This page collects the formation energy and volume per atom of 11 crystals that contain fluorine, as calculated with SevenNet-l3i5 in SevenNet. The mean atomic mass was worked out from the formula of each crystal, not from the calculations.

| crystal | formation energy (eV/atom) | mean atomic mass (u) | volume per atom (Å³) |
|---|---|---|---|
| ZnPbPF (P4/nmm) | −0.95 | 80.64 | 18.17 |
| NbSe2F (Amm2) | −1.11 | 67.46 | 28.30 |
| BiHF2 (P4/mmm) | −1.43 | 62.00 | 21.65 |
| NaZnCO3F (P-6m2) | −1.73 | 23.91 | 11.77 |
| Na3HF2 (C2/m) | −1.88 | 18.00 | 13.06 |
| SbF3 (Fm-3m) | −1.95 | 44.69 | 11.52 |
| Cs2CuF4 (I4/mmm) | −2.29 | 57.91 | 19.84 |
| BaAlAsO3F2 (P-62c) | −2.49 | 40.65 | 14.60 |
| RbNaGeF6 (P3m1) | −2.74 | 32.79 | 17.03 |
| Na3Li2F5 (R-3m) | −2.81 | 17.78 | 11.14 |
| LaLuF6 (P2/m) | −4.13 | 53.48 | 15.89 |

NbSe2F has the largest volume per atom in the table, at 28.30 Å³, while Na3Li2F5 has the smallest volume per atom, at 11.14 Å³. A larger volume per atom tends to go with a higher mean atomic mass, although not in every case.

One exception is BiHF2 against ZnPbPF: BiHF2 has the larger volume per atom (21.65 Å³ against 18.17 Å³), yet its mean atomic mass is lower, at 62.00 u compared with 80.64 u. The mean volume per atom is 13.25 Å³ for the 4 crystals that contain sodium and 18.57 Å³ for all the others.